### Point defects in crystals that contain aluminium: distance to the site's neighbours and maximum gap near the Fermi level

The distance to the site's neighbours and maximum gap near the Fermi level of 12 point defects in crystals that contain aluminium were calculated with r2SCAN in the unnamed plane-wave code and are listed below.

| crystal | crystal structure | defect | mean distance to neighbours (Å) | max. gap near the Fermi level (eV) |
|---|---|---|---|---|
| Al3GaO6 | R3 | Si-doped, cell of 40 atoms | 1.84 | 5.5 |
| ScAl2InN4 | I-4 | Y-doped, cell of 32 atoms | 2.22 | 2.7 |
| LaAlO3 | R-3c | Mo-doped, cell of 40 atoms | 2.05 | 2.4 |
| Al2GaInN4 | P-42m | Sn-doped, +1% biaxial strain in the (001) plane, cell of 32 atoms | 2.11 | 2.0 |
| GaAlP2 | P3m1 | Cd-doped, cell of 36 atoms | 2.51 | 1.9 |
| AlGa3P4 | P-43m | Si-doped, cell of 32 atoms | 2.28 | 1.8 |
| AlAgS2 | P3m1 | 25% Se | 2.49 | 1.7 |
| Al4As3P | Amm2 | Sn-doped, cell of 64 atoms | 2.60 | 1.7 |
| AlGaIn2P4 | Pm | 6.25% Si | 2.49 | 1.4 |
| Sc7AlN8 | C2/m | S-doped, cell of 32 atoms | 2.41 | 0.5 |
| Al2InSb3 | Cm | Sn-doped, cell of 24 atoms | 2.89 | 0.4 |
| Al2Ru | Fddd | 6.25% Si | 2.61 | 0.4 |

Sn-doped Al2InSb3 has the largest distance to the site's neighbours in the table, 2.89 Å, and Si-doped Al3GaO6 the smallest, 1.84 Å. Crystals with a larger maximum gap near the Fermi level mostly have a smaller distance to the site's neighbours. An exception: the maximum gap near the Fermi level of Cd-doped GaAlP2 is larger than that of S-doped Sc7AlN8 (1.9 eV against 0.5 eV), but its distance to the site's neighbours is larger (2.51 Å against 2.41 Å).